Table of mean nearest-neighbour distance and band gap for crystals of space group Pmm2 that contain bismuth

The following table holds the mean nearest-neighbour distance and band gap of 7 crystals of space group Pmm2 that contain bismuth. The values come from calculations in VASP with PBEsol. Unlike the other columns, the mean atomic mass comes directly from the formula.

| crystal | mean atomic mass (u) | mean nearest-neighbour distance (Å) | band gap (eV) |
|---|---|---|---|
| NaZr2BiO6 | 51.04 | 2.1082 | 3.094 |
| TiPbBi2O6 | 76.90 | 2.0657 | 1.276 |
| ZrPbBi2O6 | 81.24 | 2.1363 | 0.784 |
| HfPbBi2O6 | 89.96 | 2.1260 | 0.729 |
| In3Ag5Bi4 | 143.31 | 2.9962 | 0.000 |
| AlInBiAs | 106.43 | 2.6113 | 0.000 |
| Al2Ni6BiSb | 73.69 | 2.3850 | 0.000 |

Along TiPbBi2O6 1.276 eV, ZrPbBi2O6 0.784 eV, HfPbBi2O6 0.729 eV, only one element changes, each time to the next heavier member of its group, and the band gap drops with every step. Ordering the crystals by band gap shows that the mean nearest-neighbour distance is generally smaller where the band gap is larger. NaZr2BiO6 and TiPbBi2O6 depart from this tendency. The band gap of NaZr2BiO6 is larger (3.094 eV against 1.276 eV), but its mean nearest-neighbour distance is larger (2.1082 Å against 2.0657 Å). The 4 crystals that contain oxygen have a mean band gap of 1.471 eV, the others a mean of 0.000 eV.